Bulk modulus, mean nearest-neighbour distance and density computed for crystals of space group P3m1

For 10 crystals of space group P3m1, the bulk modulus, mean nearest-neighbour distance and density were calculated with rVV10 in the unnamed plane-wave code and are given in the table. Mean atomic masses are taken from the chemical formula and are not results of the calculations.

```
crystal     bulk modulus (GPa)  mean atomic mass (u)  mean nearest-neighbour distance (Å)  density (g/cm³)
InB5SbN5                    88                    30                                1.644             5.29
BaAlSiH                     50                    48                                2.154             3.75
GeSnSeS3                    37                    61                                2.581             4.44
CrMo3Se4S4                  53                    65                                2.466             5.57
Ti2TeSe2S                   37                    69                                2.591             4.85
TaW3Se2S6                   57                    90                                2.478             7.64
In4TeSeS2                   29                    91                                2.689             4.98
ScSn2SbTe5                  39                   116                                3.051             5.83
Pt2TeSe2S                   54                   118                                2.579             8.83
PbI2                        17                   154                                3.280             5.97
```

A mean nearest-neighbour distance of 3.280 Å is calculated for PbI2, the largest value in the table. The smallest, 1.644 Å, belongs to InB5SbN5. Where the bulk modulus is higher, the mean nearest-neighbour distance is usually smaller. TaW3Se2S6 does not follow this tendency. Compared with BaAlSiH, it has the higher bulk modulus (57 GPa against 50 GPa), but the larger mean nearest-neighbour distance (2.478 Å against 2.154 Å).